We calculated effective hole mass and band gap for 15 crystals that contain sulfur. The method was GLLB-SC. The program was GPAW 26.7.0. The results are listed below. Before these calculations, all structures had been relaxed with PBEsol.

| crystal | structure | hole mass (mₑ) | band gap (eV) |
|---|---|---|---|
| Zn2Cd2Se3S | Fmm2 | 0.293 | 1.91 |
| ZrP2S6 | Fdd2 | 1.748 | 3.61 |
| Ba2TeS | P4/mmm | 0.427 | 3.27 |
| Mg2Cd4SeS5 | P3m1 | 0.493 | 2.20 |
| Zn2Pb2Te2SeS | P3m1 | 0.532 | 1.41 |
| Pb2SeS | Fd-3m | 0.141 | 0.83 |
| MgCdSeS | P3m1 | 0.564 | 3.25 |
| RbBiS2 | R-3m | 0.923 | 2.73 |
| MgS | P6_3mc | 0.926 | 6.35 |
| CdS | zinc blende | 0.380 | 2.36 |
| BaCSIN | P2_1/m | 0.962 | 5.19 |
| HfSnS4 | Imma | 0.464 | 1.27 |
| Zn6Cd2TeSeS6 | Pm | 0.359 | 1.38 |
| MgZn2S3 | I-4m2 | 0.538 | 4.33 |
| Ba4TeS3 | Pm-3m | 0.468 | 3.62 |

The effective hole mass ranges from 0.141 mₑ for Pb2SeS to 1.748 mₑ for ZrP2S6. Crystals with a larger effective hole mass mostly have a larger band gap as well. Compare Zn2Pb2Te2SeS with Ba2TeS. The effective hole mass of Zn2Pb2Te2SeS, 0.532 mₑ, is larger than the 0.427 mₑ of Ba2TeS. The band gap of Zn2Pb2Te2SeS, 1.41 eV, is smaller than the 3.27 eV of Ba2TeS. This goes against the tendency. Zn2Pb2Te2SeS and MgZn2S3 are close in effective hole mass (0.532 mₑ and 0.538 mₑ). They are far apart in band gap (1.41 eV and 4.33 eV).